For 17 crystals that contain lead, the formation energy, density and mean nearest-neighbour distance were calculated with PET-MAD-S 1.6 using UPET 0.3.1. The results are tabulated below. The column for mean atomic mass came from the chemical formula alone, not from any calculation.

| crystal | structure | formation energy (eV/atom) | density (g/cm³) | mean nearest-neighbour distance (Å) | mean atomic mass (u) |
|---|---|---|---|---|---|
| Nb3Pb | Pm-3n | 0.0160 | 10.5 | 2.759 | 121 |
| ZnPbS2 | P3m1 | -0.6867 | 5.3 | 2.467 | 84 |
| Si4GeSnPbC5 | Pm | 0.3653 | 5.7 | 1.965 | 48 |
| Si5PbN8 | Pm | -0.7693 | 4.8 | 1.759 | 33 |
| CdPbS2 | P3m1 | -0.6240 | 5.3 | 2.614 | 96 |
| SnPb4S5 | I4/mmm | -0.6484 | 7.0 | 2.949 | 111 |
| GaPb | CsCl type | 0.1864 | 9.0 | 3.209 | 138 |
| Cs2Pb2Br3Cl3 | P4mm | -1.6869 | 4.3 | 3.101 | 103 |
| SnPb3S4 | C2/m | -0.6338 | 6.9 | 2.948 | 109 |
| PbS2 | I4/mcm | -0.4297 | 6.3 | 2.422 | 90 |
| ZnPbS2 | I4/mcm | -0.7005 | 6.6 | 2.565 | 84 |
| Pb3Te2Se | P-3m1 | -0.5732 | 7.9 | 3.192 | 159 |
| LaPt2GePb | Pmm2 | -0.7888 | 12.3 | 2.727 | 162 |
| Sn3PbTe2Se2 | I4/mmm | -0.3732 | 6.6 | 3.111 | 122 |
| Pb5Te2Se2S | Imm2 | -0.5932 | 7.9 | 3.080 | 148 |
| Pb2BiSbS6 | C2/m | -0.3322 | 6.0 | 2.619 | 94 |
| Si3Pb3Sb8 | Pm | 0.2327 | 6.1 | 2.715 | 120 |

No clear relation between the formation energy and the density was seen in this table.